## Table of density of states near the Fermi level, maximum atomic spin moment and degree of spin polarisation near the Fermi level for crystals that contain platinum

These are calculated values, not measured ones: density of states near the Fermi level, maximum atomic spin moment and degree of spin polarisation near the Fermi level for 9 crystals that contain platinum, computed with LDA (VWN) using FLEUR. Before these calculations, the structures had been relaxed with PBEsol. The calculations do not produce the mean atomic mass. It is taken from the formula.

```
crystal       structure  DOS within 0.2 eV of the Fermi level (states/eV per atom)  mean atomic mass (u)  max. spin moment of an atom (μB)  degree of spin polarisation (%)
MnNi2Pt3Ru2        Cmmm                                                      1.521                   120                             2.384                              0.1
MnCoPt2            P3m1                                                      2.003                   126                             2.199                              9.4
MnNi2Pd2Pt3        Cmmm                                                      1.442                   121                             3.275                             15.1
Mn2Pd5Pt         P4/mmm                                                      1.145                   105                             3.772                             18.4
NiPt3        Cu3Au type                                                      1.613                   161                             0.673                             41.5
Co2Pd5Pt         P4/mmm                                                      1.536                   106                             1.986                             57.6
Ni3Pt        Cu3Au type                                                      1.726                    93                             0.617                             58.1
Co3NiCu5Pt         P4mm                                                      1.111                    75                             1.621                             64.8
Co2NiPt            Pmmm                                                      1.154                    93                             1.730                             69.0
```

There is a tendency for the mean atomic mass to be lower where the degree of spin polarisation near the Fermi level is higher. Compare NiPt3 with MnNi2Pt3Ru2: at 41.5 % against 0.1 %, the degree of spin polarisation near the Fermi level of NiPt3 is higher, while its mean atomic mass of 161 u is higher than the 120 u of MnNi2Pt3Ru2. Of all entries, Co2NiPt has the highest degree of spin polarisation near the Fermi level (69.0 %), while the degree of spin polarisation near the Fermi level of MnNi2Pt3Ru2 is lowest (0.1 %).